The following table presents calculated values of the distance to the site's neighbours, change in volume per atom, substitution energy and density of states near the Fermi level for 7 point defects in crystals that contain zirconium. The calculations were performed in the unnamed code with rVV10.

| crystal | crystal structure | defect | mean distance to neighbours (Å) | change in volume (%) | substitution energy (eV) | DOS within 0.4 eV of the Fermi level (states/eV per atom) |
|---|---|---|---|---|---|---|
| ZrMo3Te8 | Pm | Bi-doped, cell of 24 atoms | 2.99 | 0.485 | 0.55 | 0.55 |
| Zr3PtTe4S4 | Pm | Cl-doped, cell of 24 atoms | 2.91 | 0.368 | −0.45 | 0.27 |
| Zr2TiWTe8 | P-1 | Sc-doped, cell of 36 atoms | 2.89 | 0.261 | −0.45 | 0.56 |
| Zr2HfTe2Se2S2 | C2 | Sb-doped, cell of 27 atoms | 2.88 | 0.210 | 3.45 | 0.24 |
| Zr3Te2 | I4/mmm | Se-doped, cell of 25 atoms | 2.81 | −1.002 | −0.76 | 0.77 |
| ZrTiSe4 | P2/m | As-doped, cell of 24 atoms | 2.64 | −0.895 | 1.62 | 0.28 |
| Zr3TiTe7Se | P3m1 | P-doped, cell of 36 atoms | 2.56 | −0.935 | 0.52 | 0.44 |

As a general tendency, rather than a rule, the crystals with a higher density of states near the Fermi level are those with a lower substitution energy. The tendency does not hold for Bi-doped ZrMo3Te8 and Cl-doped Zr3PtTe4S4. The density of states near the Fermi level is 0.55 states/eV per atom for Bi-doped ZrMo3Te8 and 0.27 states/eV per atom for Cl-doped Zr3PtTe4S4, but the substitution energy of Bi-doped ZrMo3Te8, 0.55 eV, is higher than the −0.45 eV of Cl-doped Zr3PtTe4S4.

The highest substitution energy in the table belongs to Sb-doped Zr2HfTe2Se2S2, at 3.45 eV, while the lowest is that of Se-doped Zr3Te2, at −0.76 eV. The 3 crystals that contain selenium have a mean substitution energy of 1.86 eV, against −0.28 eV for the remaining crystals.

The defect energies refer to neutral defects, with atoms exchanged with the pure elements.